Calculations with PBEsol in CP2K 2026.2 gave the maximum atomic spin moments shown here. The table contains 10 crystals that contain selenium. The structures used here come from an earlier relaxation with PBE+D3(BJ). The column with the mean atomic mass comes from the formula alone.

```
crystal,structure,mean atomic mass (u),max. spin moment of an atom (μB)
ReMoSe2S2,P3m1,84.0,0.40
VTeSe,P-6m2,85.8,0.99
VWSe4,P-6m2,91.8,1.02
TiReSe4,P-6m2,91.7,0.00
VMoSe3S,P3m1,69.3,1.03
ReWSe4,P-6m2,114.3,0.00
ReMoSe3S,P3m1,91.9,0.00
Re2TeSe2S,P-3m1,115.0,0.28
Hf2V2SeS7,P3m1,63.5,1.39
VWSe2N2,P4/mmm,70.1,1.13
```

VWSe4 and VMoSe3S have nearly the same maximum atomic spin moment, at 1.02 μB and 1.03 μB. Their values of the mean atomic mass differ clearly, at 91.8 u and 69.3 u. The maximum atomic spin moment and the mean atomic mass tend to move in opposite directions. Where the maximum atomic spin moment is larger, the mean atomic mass is mostly lower. Against the trend, the mean atomic mass of VWSe4 is higher than that of ReMoSe2S2, at 91.8 u against 84.0 u. This holds although the maximum atomic spin moment of VWSe4 is larger, at 1.02 μB against 0.40 μB. The 5 crystals that contain rhenium have a mean maximum atomic spin moment of 0.14 μB. The other crystals have a mean of 1.11 μB. The calculations cover crystals that may never have been made. Some of them exist only on paper.